A table of crystals of space group P4/mmm that contain oxygen and their band gap and lattice parameter a

We calculated the band gap and lattice parameter a for 10 crystals of space group P4/mmm that contain oxygen with LDA+U in VASP, and the results are listed below.

```
crystal,band gap (eV),a (Å)
BaSrTi2O6,2.120,3.93
BaTi2PbO6,2.320,3.95
BaSn2PbO6,1.357,4.07
BaSrHf2O6,3.587,4.09
BaHf2PbO6,3.485,4.10
BaSrZr2O6,3.224,4.13
BaZr2PbO6,3.347,4.14
Sr2HfTiO6,2.672,5.61
HfTiPb2O6,2.271,5.63
Ba2HfTiO6,2.522,5.72
```

The band gap does not follow the lattice parameter a in any clear way for these crystals.